# Computed shear modulus and Debye temperature for a set of crystals that contain aluminium

Below are 12 crystals that contain aluminium with their shear modulus and Debye temperature. All values were calculated with PBEsol using the unnamed code.

| crystal | shear modulus (GPa) | elastic Debye temperature (K) |
|---|---|---|
| Nb4AlSiN2 (P-6m2) | 95.31 | 516 |
| Al4GaIr5 (P4/mmm) | 95.14 | 365 |
| Al3Rh5 (Cmmm) | 85.66 | 428 |
| NbAl5Ni4 (P4/mmm) | 79.58 | 516 |
| AlGa3O6 (Cm) | 78.18 | 585 |
| Al2GaIn3N6 (P31m) | 73.89 | 502 |
| TiAl5Rh (P4/mmm) | 68.89 | 529 |
| AlGa2In2As5 (I-4m2) | 34.32 | 293 |
| AlNi4Ge3 (Im-3m) | 31.89 | 290 |
| AlIn2Sb3 (C222_1) | 23.36 | 219 |
| Al2TeSeS (Cc) | 18.39 | 247 |
| Al2Ag2Se3S (C2) | 17.90 | 226 |

Of all entries, Nb4AlSiN2 has the highest shear modulus, at 95.31 GPa, and Al2Ag2Se3S the lowest, at 17.90 GPa. The tendency is clear but not strict: a higher shear modulus usually means a higher Debye temperature.

The tendency fails for Al4GaIr5 and TiAl5Rh. Although Al4GaIr5 has the higher shear modulus (95.14 GPa against 68.89 GPa), its Debye temperature is lower (365 K against 529 K). Nb4AlSiN2 has a higher shear modulus than AlGa3O6 (95.31 GPa against 78.18 GPa), yet a lower Debye temperature (516 K against 585 K). This pair is a further exception. Compare Nb4AlSiN2 and Al4GaIr5: shear modulus 95.31 GPa and 95.14 GPa, Debye temperature 516 K and 365 K. Similar in one, clearly apart in the other.